# Crystals that contain barium compared by volume per atom, band gap and density

For 11 crystals that contain barium, the table gives the volume per atom, band gap and density that HISS calculations in the unnamed code yield.

```
crystal,volume per atom (Å³),band gap (eV),density (g/cm³)
BaPb5 (P6/mmm),33.0,0.0,9.850
Ba3TiTa2O9 (P-3m1),13.2,0.0,8.086
Ba2HfTiO6 (P4/mmm),13.5,4.1,7.359
BaTi2PbO6 (Pmm2),12.5,3.7,7.116
BaSn5 (P6/mmm),29.9,0.0,6.769
BaTiO3 (cubic perovskite),12.4,4.0,6.222
Ba2CaTi4PbO12 (Fmm2),12.3,4.2,6.131
BaTiO3 (P4mm),12.7,4.1,6.093
BaTiO3 (R3m),12.7,4.8,6.076
BaCaTi2O6 (Pmm2),12.0,4.4,5.105
BaTiS3 (P4mm),22.3,0.7,4.199
```

In most cases, a crystal with a larger band gap shows a smaller volume per atom. Ba2HfTiO6 runs against this tendency: its band gap is larger than that of BaTi2PbO6 (4.1 eV against 3.7 eV), yet its volume per atom is larger (13.5 Å³ against 12.5 Å³). Splitting the table, we find a mean volume per atom of 12.7 Å³ for the 8 crystals that contain oxygen and of 28.4 Å³ for all others. The smallest volume per atom belongs to BaCaTi2O6 (12.0 Å³), the largest volume per atom to BaPb5 (33.0 Å³). These calculations leave open whether every crystal here can be made. Some of them exist only on paper.